Below you will find minimum direct gaps of 13 crystals that contain silicon. The numbers come from HSEsol calculations run in VASP. All structures used here come from an earlier relaxation with PBE. Unlike the other columns, mean atomic mass follows from the chemical formula alone.

| crystal | structure | minimum direct gap (eV) | mean atomic mass (u) |
|---|---|---|---|
| Si5Ge6Sn | P-4m2 | 0.8 | 57.9 |
| Si7Ge5 | P3m1 | 1.0 | 46.6 |
| OsSi | P2_13 | 1.2 | 109.2 |
| TiNiSi | half-Heusler | 1.8 | 44.9 |
| Hf3Si3N8 | Pm | 3.3 | 52.3 |
| SnSiO4 | Cmmm | 3.5 | 35.1 |
| SiSnN2O | Cc | 3.7 | 38.2 |
| SiGe3O8 | C2/m | 3.7 | 31.2 |
| SnSiO4 | P2_1 | 4.2 | 35.1 |
| K2SiO3 | C2/c | 4.2 | 25.7 |
| SiGeN2O | P2_1 | 5.2 | 28.9 |
| SiGeN2O | Cc | 5.2 | 28.9 |
| Sc2Si2O7 | C2/m | 6.4 | 23.5 |

For minimum direct gap, the range runs from 0.8 eV for Si5Ge6Sn up to 6.4 eV for Sc2Si2O7. In most cases a larger minimum direct gap goes along with a lower mean atomic mass. Compare SiSnN2O with SnSiO4 (Cmmm): SiSnN2O has the larger minimum direct gap, 3.7 eV against 3.5 eV, and still its mean atomic mass is higher, 38.2 u against 35.1 u. The 8 crystals that contain oxygen have a mean minimum direct gap of 4.5 eV, against 1.6 eV for the rest.